Phonon-limited resistivity at 300 K and Debye temperature of crystals of space group P2/m

We calculated the phonon-limited resistivity at 300 K and Debye temperature of 9 crystals of space group P2/m with PBEsol, using the unnamed code. The table collects the results.

```
crystal    resistivity from phonons at 300 K (μΩ cm)  elastic Debye temperature (K)
TiTaMo2                                           18                          318.9
TiNbMo2                                           18                          342.9
NbMo3                                              5                          440.6
NbWMo2                                             4                          410.4
HfNbMo2N4                                         29                          655.1
TiMo3                                             10                          421.8
Al5Co                                             12                          553.6
WMo3                                               5                          435.7
TaWMo2                                             4                          385.0
```

Knowing the Debye temperature of a crystal in this table tells us little about its phonon-limited resistivity at 300 K.